What follows is a table of minimum optical phonon frequency and linear thermal expansion coefficient at 300 K for 15 crystals of space group P-43m that contain arsenic, computed with PET-OMAD-S in UPET. The mean atomic mass is fixed by the formula, so it is not something the calculations produced.

```
crystal   min. optical phonon at Γ (cm⁻¹)  mean atomic mass (u)  linear thermal expansion at 300 K (×10⁻⁶/K)
In4SbAs3                            47.17                   101                                            6
GaIn3As4                            49.15                    89                                            5
AlIn3As4                            46.38                    84                                            4
In4AsP3                             59.97                    78                                            5
Ga4SbAs3                            68.11                    78                                            7
Cu3AsSe4                            55.53                    73                                            9
Al4Sb3As                            70.87                    69                                            4
Ga3AlAs4                            68.31                    67                                            6
Ga4As3P                             70.20                    67                                            6
Ga4As3N                             85.87                    65                                            5
Al4SbAs3                            76.49                    57                                            3
GaAl3As4                            76.70                    56                                            4
Al4As3P                             89.01                    45                                            4
AlB3As4                            128.42                    45                                            4
Al4AsP3                            107.33                    34                                            3
```

The minimum optical phonon frequency ranges from 46.38 cm⁻¹ for AlIn3As4 up to 128.42 cm⁻¹ for AlB3As4. There is a tendency for a higher minimum optical phonon frequency to go with a lower mean atomic mass. It is a tendency, not a strict rule. Compare Ga4SbAs3 with Cu3AsSe4: the minimum optical phonon frequency is 68.11 cm⁻¹ for Ga4SbAs3 and 55.53 cm⁻¹ for Cu3AsSe4, so Ga4SbAs3 has the higher minimum optical phonon frequency. Even so, its mean atomic mass of 78 u is higher than the 73 u of Cu3AsSe4. If you separate out the 4 crystals that contain indium, their mean minimum optical phonon frequency is 50.67 cm⁻¹, compared with 81.53 cm⁻¹ for the rest. Look at Al4SbAs3 76.49 cm⁻¹, Ga4SbAs3 68.11 cm⁻¹, In4SbAs3 47.17 cm⁻¹, where just one element goes down the periodic table within its group. The minimum optical phonon frequency decreases throughout.